## Calculated lattice parameter a and transverse speed of sound of crystals of space group Pmm2 that contain phosphorus

The following table holds results for 9 crystals of space group Pmm2 that contain phosphorus, namely their lattice parameter a and transverse speed of sound. These were computed with PBE in VASP 6.6.1. The mean atomic mass in the table is not a result of the calculations. It follows directly from the chemical formula.

| crystal | a (Å) | transverse speed of sound (km/s) | mean atomic mass (u) |
|---|---|---|---|
| SrCdPCl | 4.781 | 1.601 | 66.6 |
| Ba2Li2AsP | 4.489 | 2.400 | 65.7 |
| CaCdPCl | 4.407 | 2.427 | 54.7 |
| MgCdPCl | 4.395 | 2.055 | 50.8 |
| AlInSbP | 4.247 | 2.574 | 73.6 |
| Al3InSbAsP2 | 4.125 | 3.071 | 56.8 |
| Al4SbAs2P | 4.100 | 3.298 | 51.3 |
| AlGaIn2AsP3 | 4.089 | 2.950 | 61.8 |
| TaNb3P4 | 3.338 | 3.771 | 72.9 |

The transverse speed of sound ranges from 1.601 km/s for SrCdPCl to 3.771 km/s for TaNb3P4. Across most of the table, the crystals with a larger lattice parameter a are the ones with a lower transverse speed of sound. MgCdPCl and Ba2Li2AsP are one counterexample. The lattice parameter a of Ba2Li2AsP (4.489 Å) is larger than that of MgCdPCl (4.395 Å), but the transverse speed of sound of Ba2Li2AsP (2.400 km/s) is higher than that of MgCdPCl (2.055 km/s). Taken together, the 3 crystals in the table that contain chlorine have a mean transverse speed of sound of 2.028 km/s. For the other crystals, the mean is 3.011 km/s. No steady trend in the transverse speed of sound is seen in the series MgCdPCl 2.055 km/s, CaCdPCl 2.427 km/s, SrCdPCl 1.601 km/s, even though only one element is replaced by the next one down its group.